Table of minimum direct gaps for crystals that contain tin

For 12 crystals that contain tin I ran HSE06@PBE calculations in GPAW to get the minimum direct gaps. The values are in the table. The crystal structures had been relaxed with r2SCAN+D3(BJ) before these calculations. Mean atomic masses follow from the formulas alone.

```
crystal,structure,mean atomic mass (u),minimum direct gap (eV)
HfSn4Se10,P-3m1,96.2,1.61
SnSe2,Ibam,92.2,2.36
GeSn3Se8,P2/m,88.4,0.86
Sn4Se7S,Pm,88.3,1.36
GeSn2Se6,P-31m,87.1,1.36
Sn2Se3S,Pc,84.4,1.50
Sn3Se4S2,P3m1,81.8,1.65
HfSn2SeS5,Cm,72.8,1.93
HfSnS4,P-3m1,70.9,2.61
ZrSn2S6,P-3m1,57.9,2.57
GeSnS4,I4_1/a,53.3,2.25
MgSnO2,Imma,43.8,2.61
```

The 8 crystals that contain selenium have a mean minimum direct gap of 1.58 eV, the others one of 2.51 eV. I see a tendency for the minimum direct gap to be smaller where the mean atomic mass is higher. I note SnSe2 as an exception. Against Sn2Se3S, it has the higher mean atomic mass (92.2 u against 84.4 u), while its minimum direct gap is larger (2.36 eV against 1.50 eV).